## The volume per atom, density and density of states at the Fermi level of crystals of space group P-6 as calculated

The table below lists the volume per atom, density and density of states at the Fermi level of 6 crystals of space group P-6, as I calculated them with PBE in CP2K. No calculation was needed for the mean atomic mass, since the formula fixes it.

```
crystal      mean atomic mass (u)  volume per atom (Å³)  density (g/cm³)  DOS at the Fermi level (states/eV per atom)
Ta3Ni3SiGe2                    99                  14.2            11.60                                        0.938
Ta3Co3SiGe2                    99                  13.9            11.83                                        0.692
Ta3Ru3SiGe2                   113                  15.4            12.25                                        0.724
Ba2CuTe3                      120                  49.5             4.03                                        1.515
Ta3Ir3SiGe2                   144                  15.6            15.30                                        0.845
Ta3Pt3SiGe2                   145                  16.0            14.96                                        0.551
```

The volume per atom tends to grow with the mean atomic mass, with some exceptions. I note Ta3Ir3SiGe2 and Ba2CuTe3 as one departure from the rule. The mean atomic mass of Ta3Ir3SiGe2 (144 u) is higher than that of Ba2CuTe3 (120 u), and still its volume per atom, 15.6 Å³, is smaller than 49.5 Å³. As is usual for PBE, the calculated volumes are slightly larger than measured, so the densities come out slightly low.